**Computed density, volume per atom and band gap across crystals that contain oxygen**

We report the density, volume per atom and band gap of 12 crystals that contain oxygen, calculated at the r2SCAN level with GPAW.

| crystal | structure | density (g/cm³) | volume per atom (Å³) | band gap (eV) |
|---|---|---|---|---|
| ZrHf2O6 | P-3m1 | 9.268 | 10.83 | 4.1 |
| BaHf2SnO6 | Pmm2 | 8.123 | 14.49 | 3.6 |
| ZrTiPb2O6 | R3m | 7.977 | 13.52 | 3.0 |
| NaTaO3 | cubic perovskite | 6.812 | 12.28 | 2.8 |
| LaLuO3 | cubic perovskite | 7.988 | 15.05 | 1.8 |
| CuAgO | Cmme | 6.844 | 15.16 | 0.6 |
| Ba2NbInO6 | P4/mmm | 6.635 | 14.48 | 0.4 |
| CrOsO6 | P4/mbm | 5.955 | 11.79 | 0.0 |
| MgCdCu2O4 | P4mm | 5.126 | 13.28 | 0.0 |
| BaSrNb2O6 | P4/mmm | 6.263 | 13.44 | 0.0 |
| KNb4O5F | P4/mmm | 5.868 | 13.11 | 0.0 |
| PdO | rock salt | 8.881 | 11.44 | 0.0 |

The 3 crystals that contain niobium have a mean band gap of 0.1 eV, the others 1.8 eV. A larger band gap mostly goes with a higher density, though not in every case. This does not hold for NaTaO3 and PdO: NaTaO3 has the larger band gap (2.8 eV against 0.0 eV), but its density is lower (6.812 g/cm³ against 8.881 g/cm³).